This table covers 8 crystals that contain rhenium. The elastic constant C13 and bulk modulus shown for each were calculated with PBEsol, with VASP as the code.

| crystal | C13 (GPa) | bulk modulus (GPa) |
|---|---|---|
| AgReO4 (I4_1/a) | 45.51 | 49 |
| NbReW2 (P4mm) | 200.93 | 304 |
| Ta2Re3 (R-3m) | 206.00 | 320 |
| TaRe2 (I4/mmm) | 239.80 | 331 |
| NiPt2Re (P4/mmm) | 243.21 | 308 |
| Pt3Re (I4/mmm) | 254.06 | 332 |
| Re2Si (I4/mmm) | 268.86 | 341 |
| Re3W (P4/mmm) | 330.02 | 378 |

For the bulk modulus, the range runs from 49 GPa for AgReO4 up to 378 GPa for Re3W. As a rule of thumb for this table, the higher the elastic constant C13, the higher the bulk modulus, although the trend is not strict. The trend does not hold for NiPt2Re and Ta2Re3. The elastic constant C13 is 243.21 GPa for NiPt2Re and 206.00 GPa for Ta2Re3, while the bulk modulus is 308 GPa for NiPt2Re, which is lower than the 320 GPa of Ta2Re3.